The table lists the calculated minimum direct gap, electron affinity and ionisation energy of 12 films with (11-20) faces, obtained with PBE+D4 in VASP. The calculations use structures relaxed earlier with PBE.

| crystal | crystal structure | film | minimum direct gap (eV) | electron affinity (eV) | ionisation energy (eV) |
|---|---|---|---|---|---|
| CsRbI2(11-20) | R-3m | 13.5 Å | 3.4 | 1.8 | 5.14 |
| Sr2AgAuBi2(11-20) | P-6m2 | 4.9 Å | 0.7 | 3.2 | 3.82 |
| Zn3Se2S(11-20) | P3m1 | 4.0 Å | 2.5 | 3.4 | 5.92 |
| LiAlS2(11-20) | R3m | 7.6 Å | 2.6 | 3.5 | 6.10 |
| Al2CuAgO4(11-20) | P-6m2 | 5.8 Å | 1.1 | 3.7 | 4.79 |
| In4BiSbP2(11-20) | – | 9 Å, Bi at the surface | 0.8 | 3.8 | 4.60 |
| GaInSbAs(11-20) | P3m1 | 8.7 Å | 1.0 | 3.9 | 4.89 |
| In2SbP(11-20) | – | 9 Å, Sb at the surface | 0.9 | 4.0 | 4.85 |
| CdS(11-20) | wurtzite | 8.4 Å | 1.8 | 4.3 | 6.13 |
| In2TeC(11-20) | R3m | 6.0 Å | 0.4 | 4.3 | 4.64 |
| Cd2SeS(11-20) | R-3m | 7.9 Å | 0.3 | 4.9 | 5.17 |
| Al5As3P2(11-20) | R3m | 6.0 Å | 0.4 | 5.1 | 5.42 |

In most cases the electron affinity is smaller where the minimum direct gap is larger. Although the minimum direct gap of CdS(11-20) is larger than that of Sr2AgAuBi2(11-20) (1.8 eV against 0.7 eV), its electron affinity is larger (4.3 eV against 3.2 eV). The largest electron affinity, 5.1 eV, belongs to Al5As3P2(11-20), the smallest, 1.8 eV, to CsRbI2(11-20).